Calculated gap between filled and empty levels, maximum shift of a host atom, outward shift of the neighbours and defect formation energy of point defects in crystals that contain molybdenum

The gap between filled and empty levels, maximum shift of a host atom, outward shift of the neighbours and defect formation energy given here for 10 point defects in crystals that contain molybdenum are calculated values, obtained with PBE+D3(BJ) in the unnamed plane-wave code.

| crystal | crystal structure | defect | gap between filled and empty levels (eV) | max. shift of a host atom (Å) | mean outward shift of neighbours (Å) | defect formation energy (eV) |
|---|---|---|---|---|---|---|
| Mo4TeSe7 | P3m1 | Te-on-Mo antisite (site 4 of 4), cell of 48 atoms | 0.000 | 0.39 | 0.2 | 5.15 |
| W2Mo2TeSe7 | P3m1 | W vacancy (site 2 of 2), cell of 35 atoms | 0.000 | 0.05 | 0.0 | 4.88 |
| Mo4TeSe4S3 | P3m1 | S vacancy (site 1 of 3), cell of 47 atoms | 0.000 | 0.05 | 0.0 | 3.59 |
| Mo2SeS3 | P3m1 | S vacancy (site 3 of 3), cell of 23 atoms | 0.038 | 0.04 | 0.0 | 3.45 |
| WMo3Se3S5 | Pm | S vacancy (site 3 of 5), cell of 23 atoms | 0.073 | 0.07 | 0.0 | 3.42 |
| WMoS4 | P-3m1 | S-on-W antisite, cell of 48 atoms | 0.149 | 0.06 | 0.0 | 5.70 |
| MoS2 | P6_3/mmc | S vacancy, +0.75% biaxial strain in the (0001) plane, cell of 23 atoms | 0.158 | 0.04 | 0.0 | 1.90 |
| Mo4SeS7 | P3m1 | Se vacancy, cell of 47 atoms | 0.225 | 0.06 | 0.0 | 2.67 |
| Mo3TeSeS4 | Cm | Se-on-S antisite (site 2 of 4), cell of 27 atoms | 0.682 | 0.04 | 0.0 | 0.50 |
| WMoSeS3 | P3m1 | Se-on-S antisite (site 2 of 3), cell of 24 atoms | 0.709 | 0.03 | 0.0 | 0.47 |

With 0.39 Å, the maximum shift of a host atom of the Te-on-Mo antisite in Mo4TeSe7 is the largest in the table. That of the Se-on-S antisite in WMoSeS3, 0.03 Å, is the smallest. In most cases, the defect formation energy is higher where the maximum shift of a host atom is larger. One departure is seen for the S vacancy in WMo3Se3S5, whose maximum shift of a host atom of 0.07 Å is larger than the 0.05 Å of the W vacancy in W2Mo2TeSe7, while its defect formation energy of 3.42 eV is lower than the 4.88 eV of the W vacancy in W2Mo2TeSe7.

Only neutral defects are considered, and the exchange of atoms is taken to be with the pure elements.